The following table presents the density and lattice parameter a of 7 crystals of space group F-43m that contain oxygen, as calculated with PBEsol using ABINIT. The mean atomic mass given in the table is not a result of the calculations. It follows directly from the chemical formula.

```json
[
  {"crystal": "ZnIn4CdO8", "density (g/cm³)": 6.816, "mean atomic mass (u)": 54.6, "a (Å)": 9.07},
  {"crystal": "HfTiO4", "density (g/cm³)": 3.008, "mean atomic mass (u)": 48.4, "a (Å)": 8.62},
  {"crystal": "ZnGa4CdO8", "density (g/cm³)": 6.331, "mean atomic mass (u)": 41.8, "a (Å)": 8.50},
  {"crystal": "ZnAl4CdO8", "density (g/cm³)": 4.918, "mean atomic mass (u)": 29.6, "a (Å)": 8.24},
  {"crystal": "CaTaBiO6", "density (g/cm³)": 6.764, "mean atomic mass (u)": 58.4, "a (Å)": 8.02},
  {"crystal": "CaTaSbO6", "density (g/cm³)": 6.091, "mean atomic mass (u)": 48.8, "a (Å)": 7.82},
  {"crystal": "CaTaVO6", "density (g/cm³)": 5.545, "mean atomic mass (u)": 40.9, "a (Å)": 7.61}
]
```

The largest lattice parameter a in the table belongs to ZnIn4CdO8, with 9.07 Å. The smallest lattice parameter a is that of CaTaVO6, with 7.61 Å. In the present set, the mean atomic mass offers no clear indication of the lattice parameter a.